# Films with (11-20) faces: surface energy and electron affinity

The table below lists the surface energy and electron affinity of 12 films with (11-20) faces, all calculated with PBEsol in ABINIT 10.8.3.

```
crystal           crystal structure    film  surface energy (J/m²)  electron affinity (eV)
AlGaSbP(11-20)                 P3m1   6.1 Å                    0.6                    4.68
TiSiC2(11-20)                   R3m   4.8 Å                    2.3                    4.12
AlB2Sb2As(11-20)               P3m1   3.8 Å                    0.8                    4.11
GaAlN2(11-20)                  P3m1   4.7 Å                    2.2                    3.89
AlSb(11-20)                wurtzite  10.9 Å                    0.6                    3.94
Hg2SeS(11-20)                  P3m1   4.3 Å                    0.1                    4.07
PtTeSe(11-20)                  P3m1   3.9 Å                    0.8                    4.17
ZnHgO2(11-20)                  P3m1   8.3 Å                    0.4                    5.23
In2CS(11-20)                   P3m1   5.7 Å                    0.9                    4.56
GeS(11-20)                      R3m   5.6 Å                    0.4                    4.13
RbTiPBr2(11-20)               P-6m2   8.4 Å                   -0.1                    4.18
LiAlS2(11-20)                  P3m1   7.5 Å                    0.3                    3.51
```

No clear trend links the electron affinity to the surface energy among the entries listed.